Fermi velocity and density of states near the Fermi level for a set of crystals of two elements

The table below lists the Fermi velocity and density of states near the Fermi level of 13 crystals of two elements, as calculated with AM05 in Elk 10.4.9. Relaxation of the crystal structures was carried out in advance with r2SCAN.

| crystal | structure | mean Fermi velocity (×10⁵ m/s) | DOS within 0.2 eV of the Fermi level (states/eV per atom) |
|---|---|---|---|
| NbB2 | P6/mmm | 8.246 | 0.34 |
| NbAl | Cmmm | 5.432 | 0.46 |
| MoB2 | P6/mmm | 6.469 | 0.49 |
| PdH | rock salt | 7.593 | 0.24 |
| ThN | rock salt | 7.092 | 0.49 |
| LaTe | CsCl type | 3.746 | 1.04 |
| ZrAg | P4/nmm | 4.646 | 0.58 |
| HfS | NiAs type | 4.979 | 0.30 |
| NbS | NiAs type | 5.263 | 0.69 |
| MgZn | CsCl type | 12.853 | 0.32 |
| AlAu | R-3m | 10.540 | 0.35 |
| PdTe | NiAs type | 5.732 | 0.53 |
| TaAg | P4/nmm | 3.992 | 0.84 |

The density of states near the Fermi level ranges from 0.24 states/eV per atom for PdH to 1.04 states/eV per atom for LaTe. Crystals with a higher Fermi velocity tend, on the whole, to have a lower density of states near the Fermi level. ThN departs from this trend. Its Fermi velocity is higher than that of HfS (7.092 ×10⁵ m/s against 4.979 ×10⁵ m/s), yet its density of states near the Fermi level is higher (0.49 states/eV per atom against 0.30 states/eV per atom).